We consider here 6 crystals that contain cobalt, whose densities of states near the Fermi level were computed with revPBE in SIESTA 5.4.2 and are listed in the table that follows. The crystal structures had previously been relaxed with LDA. The mean atomic mass requires no calculation, being determined by the composition.

| crystal | mean atomic mass (u) | DOS within 0.2 eV of the Fermi level (states/eV per atom) |
|---|---|---|
| FeCoRuSi (F-43m) | 61 | 0.47 |
| LuCoTeSe (P3m1) | 110 | 0.72 |
| FeCoIrSi (F-43m) | 84 | 1.04 |
| Fe3CoNiPt (P3m1) | 80 | 0.76 |
| Fe2CoNiB2 (Fmm2) | 42 | 0.91 |
| Cs2Co3SN2 (P6/mmm) | 63 | 0.90 |

No crystal in the table exceeds FeCoIrSi in density of states near the Fermi level (1.04 states/eV per atom), and none falls below FeCoRuSi (0.47 states/eV per atom). One looks in vain here for a systematic link between the density of states near the Fermi level and the mean atomic mass.